**Crystals of three elements: elastic constant C13, minimum optical phonon frequency and Young's modulus**

This table gives the elastic constant C13, minimum optical phonon frequency and Young's modulus of 12 crystals of three elements. The figures were calculated, using MACE-MPA-0 within MACE.

| crystal | structure | C13 (GPa) | min. optical phonon at Γ (cm⁻¹) | Young's modulus (GPa) |
|---|---|---|---|---|
| CsTaCl3 | P6_3/mmc | 13.42 | -39.60 | 23.9 |
| Tl3ICl2 | P-6m2 | 13.96 | 18.72 | 12.0 |
| MnCuP | P-62m | 38.62 | 82.71 | 101.8 |
| Lu2In3Co | P6_3/mmc | 47.61 | -40.91 | 99.3 |
| InCoCu | P6_3/mmc | 56.27 | -31.75 | 99.3 |
| CoCuSn | P6_3/mmc | 57.32 | 29.23 | 100.7 |
| ZrSiS | P4/nmm | 63.84 | 141.75 | 263.1 |
| Al4CuRh | P4/mmm | 66.92 | 97.25 | 137.8 |
| La5AlO9 | R3 | 77.66 | 47.98 | 50.3 |
| Co2CuRu | P-6m2 | 97.72 | 91.72 | 227.2 |
| Fe2CoPt | P-6m2 | 104.13 | 61.83 | 128.7 |
| Ni4Si3Sn | R3 | 104.48 | 95.32 | 71.7 |

The Young's modulus ranges from 12.0 GPa for Tl3ICl2 up to 263.1 GPa for ZrSiS. There is a tendency, rather than a strict rule, for a higher Young's modulus to accompany a higher minimum optical phonon frequency. The trend does not hold for Lu2In3Co and Tl3ICl2. Although the Young's modulus of Lu2In3Co is higher (99.3 GPa against 12.0 GPa), its minimum optical phonon frequency of -40.91 cm⁻¹ is lower than the 18.72 cm⁻¹ of Tl3ICl2. A word on the signs in the table: any negative frequency should be read as imaginary, which tells us the structure is unstable in this form.